Results for crystals that contain tin: formation energy, volume per atom and density

Using MACE, the formation energy, volume per atom and density of 15 crystals that contain tin were calculated with MACE-MPA-0. The results are tabulated below. Values of mean atomic mass are taken from the formula and were not calculated.

```
crystal     structure  formation energy (eV/atom)  volume per atom (Å³)  density (g/cm³)  mean atomic mass (u)
SnBi             Cmce                        0.05                  30.2             8.99                   164
Au2PdSn2Sb      P-4m2                       -0.09                  23.8             9.99                   143
SnSb        rock salt                        0.00                  29.3             6.80                   120
Ge2SnPbSe4     P4/mmm                       -0.31                  26.0             6.28                    98
Cu5Sn              C2                        0.02                  13.6             8.88                    73
HfSnS4             Cm                       -0.77                  25.7             4.57                    71
Si4Ge4SnC        Imm2                        0.20                  20.4             4.34                    53
HfTiSn2O8        P3m1                       -2.38                  28.8             2.84                    49
Sr2ZrSnO6      P4/mcc                       -2.88                  14.1             5.68                    48
Ti6AlSnC2       Fm-3m                       -0.63                  14.7             5.18                    46
BaSnB2O6          R-3                       -2.56                  13.4             4.64                    37
SnSiO4            I-4                       -2.22                  18.6             3.14                    35
RbSn2P3O12        R-3                       -2.26                  14.1             3.97                    34
Mg2SiSnN4        P2_1                       -0.80                  12.5             4.16                    31
TiSi2SnO8        Cmmm                       -2.54                   9.7             5.01                    29
```

Crystals with a larger volume per atom mostly have a higher mean atomic mass as well. One exception is given by SnSiO4 and Cu5Sn, with values of volume per atom of 18.6 Å³ and 13.6 Å³ and values of mean atomic mass of 35 u and 73 u. Here the crystal with the larger volume per atom, SnSiO4, has the lower mean atomic mass.

Against the tendency as well, a mean atomic mass of 49 u is computed for HfTiSn2O8, which is lower than the 143 u of Au2PdSn2Sb, although the volume per atom of HfTiSn2O8 (28.8 Å³) is larger than that of Au2PdSn2Sb (23.8 Å³). Although the volume per atom is almost equal for SnSb (29.3 Å³) and HfTiSn2O8 (28.8 Å³), the mean atomic mass differs clearly, at 120 u against 49 u.